### Point defects in crystals that contain barium: change in volume per atom and distance to the site's neighbours

The following table gives change in volume per atom and distance to the site's neighbours for 10 point defects in crystals that contain barium. The values were obtained from PBE calculations performed with the unnamed code.

| crystal | crystal structure | defect | change in volume (%) | mean distance to neighbours (Å) |
|---|---|---|---|---|
| BaS | rock salt | 25% N | −3.67 | 3.201 |
| BaCaCd4Sb4 | P2/m | 25% Ga | −0.86 | 3.113 |
| Ba3P4 | Fdd2 | Y-doped, cell of 28 atoms | −3.15 | 3.094 |
| Ba2NaOsO6 | Fm-3m | Rb-doped, cell of 40 atoms | 0.62 | 3.037 |
| Ba2YInTe5 | Cmc2_1 | Se-doped, cell of 36 atoms | −0.94 | 2.865 |
| BaSrTi2O6 | P4mm | Na-doped, cell of 40 atoms | 1.09 | 2.853 |
| BaPd2BiSb | Pmm2 | 25% Au | 2.05 | 2.847 |
| BaCu | P6_3/mmc | 25% Pd | 1.69 | 2.613 |
| Ba2LaSbO6 | R-3 | P-doped, cell of 40 atoms | 3.33 | 2.382 |
| BaS2 | C2/c | 6.25% As | 1.01 | 2.256 |

A larger distance to the site's neighbours is, for the most part, accompanied by a smaller change in volume per atom. BaPd2BiSb with 25% Au and BaS2 with 6.25% As run against this tendency. The distance to the site's neighbours of BaPd2BiSb with 25% Au is larger (2.847 Å against 2.256 Å), yet its change in volume per atom is larger (2.05 % against 1.01 %). In terms of distance to the site's neighbours, BaS with 25% N (3.201 Å) and BaS2 with 6.25% As (2.256 Å) mark the two ends of the range. Se-doped Ba2YInTe5 and BaPd2BiSb with 25% Au have nearly the same distance to the site's neighbours (2.865 Å and 2.847 Å) but clearly different values of change in volume per atom (−0.94 % and 2.05 %).